# Computed lattice parameter b and lattice parameter a for crystals of space group Cmmm that contain oxygen

For 9 crystals of space group Cmmm that contain oxygen, the lattice parameter b and lattice parameter a were calculated with revTPSS using VASP, and the results are given in the following table. The column of mean atomic mass followed from the formula alone and was not part of the calculated results.

```
crystal    b (Å)   a (Å)  mean atomic mass (u)
SiGeO4     6.163  6.1003                 27.45
SnSiO4     6.465  6.3083                 35.13
HfSiO4     6.531  6.3514                 45.10
ZrSiO4     6.584  6.3952                 30.55
HfSiSn2O8  6.622  6.5603                 47.67
HfTiO4     6.712  6.6592                 48.39
HfSnO4     6.853  6.8008                 60.20
ZrHfO4     6.882  6.8664                 55.62
MgZnO2     7.820  7.7770                 30.42
```

Sorted by lattice parameter a, the crystals appeared in exactly the same order as when sorted by lattice parameter b. Splitting the table gave a mean lattice parameter a of 6.3431 Å for the 5 crystals that contain silicon and of 7.0259 Å for the others.